Crystals of three elements compared by formation energy and effective hole mass

For 8 crystals of three elements, the table gives the formation energy and effective hole mass as calculated with PBE in Quantum ESPRESSO 7.5.

| crystal | formation energy (eV/atom) | hole mass (mₑ) |
|---|---|---|
| Sc3AlO6 (Cm) | -3.290 | 2.51 |
| Si5GeN8 (Pm) | -0.905 | 1.11 |
| TiSi4C5 (I-4m2) | -0.182 | 0.63 |
| Si6SnC7 (R3m) | -0.032 | 0.62 |
| ScCuS2 (P3m1) | -1.298 | 0.49 |
| YAl4N5 (I4/m) | -1.095 | 0.46 |
| Sc6InN7 (Immm) | -1.587 | 0.41 |
| GaAlSb2 (Pmc2_1) | -0.150 | 0.08 |

- With -0.032 eV/atom, Si6SnC7 tops the table in formation energy, and Sc3AlO6 comes last with -3.290 eV/atom.
- Knowing the effective hole mass of a crystal here says little about its formation energy.
- The mean formation energy is -2.058 eV/atom among the 3 crystals that contain scandium and -0.473 eV/atom among the others.